## Crystals of the CsCl type and their calculated lattice parameter a and bulk modulus

We calculated the lattice parameter a and bulk modulus of 17 crystals of the CsCl type with PBE as implemented in CP2K, and the table that follows reports the values obtained.

| crystal | a (Å) | bulk modulus (GPa) |
|---|---|---|
| AgPb | 3.6805 | 52 |
| ScCd | 3.5453 | 67 |
| ScAg | 3.4405 | 81 |
| LiIn | 3.4087 | 32 |
| MgAg | 3.3525 | 62 |
| ScPd | 3.3132 | 112 |
| ScCu | 3.2603 | 88 |
| NbMo | 3.2366 | 216 |
| MnAu | 3.2268 | 118 |
| MgPd | 3.2113 | 88 |
| ScRu | 3.2092 | 144 |
| NbV | 3.1711 | 175 |
| RuGe | 3.0503 | 204 |
| VRu | 3.0113 | 250 |
| LiPt | 2.9542 | 110 |
| RuSi | 2.9427 | 255 |
| GaNi | 2.9243 | 148 |

A general tendency emerges from the data, in that a lower bulk modulus is usually found in crystals with a larger lattice parameter a. Not all crystals follow the trend, as NbMo and LiPt show. The lattice parameter a is larger for NbMo (3.2366 Å versus 2.9542 Å), but the bulk modulus of NbMo, 216 GPa, is higher than that of LiPt, 110 GPa. The bulk modulus of RuSi, 255 GPa, is the highest in the set, whereas that of LiIn, 32 GPa, is the lowest. The 4 crystals that contain ruthenium have a mean bulk modulus of 213 GPa, while the remaining crystals average 104 GPa.